### Calculated values for crystals that contain iron: volume per atom and net spin moment per atom outside the frozen 4f shells

Each of the 12 crystals that contain iron in the table has been treated with PBE in VASP, and the volume per atom and net spin moment per atom outside the frozen 4f shells given there are the results of these calculations.

| crystal | structure | volume per atom (Å³) | net moment per atom, without frozen 4f (μB) |
|---|---|---|---|
| TmFe2C2 | Fddd | 11.01 | 0.0 |
| SmFe2SiC | Cmcm | 13.65 | 0.0 |
| Sm2Fe15Co2 | Cm | 13.67 | 2.0 |
| Tm5Fe9P7 | Amm2 | 14.19 | 0.1 |
| SmCd2Fe9 | P4/mbm | 14.86 | 1.8 |
| DyCd3Fe8 | R3m | 15.04 | 1.5 |
| PrFe4Si2 | Pnma | 15.14 | 1.1 |
| Tm2Fe3Ge3 | Amm2 | 16.73 | 0.8 |
| Tm3FeP3 | C2/m | 18.34 | 0.0 |
| Ho3Fe6Sn5 | Immm | 19.19 | 0.0 |
| NdFeGeSn | Immm | 21.33 | 0.4 |
| TbY2FeGe2 | Pnma | 22.53 | 0.0 |

At the upper end of the volume per atom values stands TbY2FeGe2 with 22.53 Å³. The lower end is held by TmFe2C2, with 11.01 Å³. Ordering the crystals by volume per atom does not bring any clear order into their values of net spin moment per atom outside the frozen 4f shells. The crystals SmFe2SiC and Sm2Fe15Co2 have nearly the same volume per atom (13.65 Å³ and 13.67 Å³), yet they differ clearly in net spin moment per atom outside the frozen 4f shells, with 0.0 μB and 2.0 μB. The 3 crystals that contain germanium have a mean volume per atom of 20.20 Å³, compared with 15.01 Å³ for the rest.